Formation energies of crystals that contain zirconium

This table holds calculated formation energies of 21 crystals that contain zirconium. Method: PBEsol, program: SIESTA 5.4.2. The mean atomic mass follows directly from the composition and was not calculated.

| crystal | formation energy (eV/atom) | mean atomic mass (u) |
|---|---|---|
| ZrPtSi (Pnma) | -1.26 | 104.80 |
| BaZrS3 (P6_3/mmc) | -1.98 | 64.95 |
| ZrCo5NiSi6 (Cmm2) | -0.68 | 47.16 |
| Zr2Au (I4/mmm) | -0.44 | 126.47 |
| ZrTi3Si8 (Pmm2) | -0.71 | 38.29 |
| Zr4Hf2CN5 (P3m1) | -2.02 | 66.99 |
| Zr6TiTe2 (P-62m) | -0.45 | 94.49 |
| Zr2HfN3 (I4/mmm) | -2.17 | 67.16 |
| Sc2ZrN3 (Immm) | -2.35 | 37.19 |
| ZrSb2 (Fddd) | -0.47 | 111.58 |
| Sr2ZrSnO6 (P4/mmm) | -2.91 | 48.12 |
| ZrHfS4 (Cmmm) | -1.54 | 66.33 |
| LuY3Zr4Hf8 (P-6m2) | 0.07 | 139.66 |
| Zr2Hf3 (R-3m) | 0.13 | 143.58 |
| Zr6FeTe2 (P-62m) | -0.57 | 95.38 |
| SrZrO3 (P4/mbm) | -3.51 | 45.37 |
| Zr2SiN4 (Imma) | -1.46 | 38.08 |
| Zr2HfN3 (P-3m1) | -2.17 | 67.16 |
| ZrHf5N6 (C2/m) | -2.17 | 88.98 |
| ZrGeO4 (P2_1/c) | -2.50 | 37.98 |
| Sr2ZrTiO6 (P4/m) | -3.45 | 41.03 |

- A higher formation energy is mostly found in crystals whose mean atomic mass is higher.
- An exception: Zr2HfN3 (I4/mmm) has a higher mean atomic mass than ZrTi3Si8 (67.16 u against 38.29 u), while its formation energy is lower (-2.17 eV/atom against -0.71 eV/atom).
- For ZrTi3Si8 and ZrGeO4 the mean atomic mass is close, 38.29 u and 37.98 u, while the formation energy is clearly apart, -0.71 eV/atom and -2.50 eV/atom.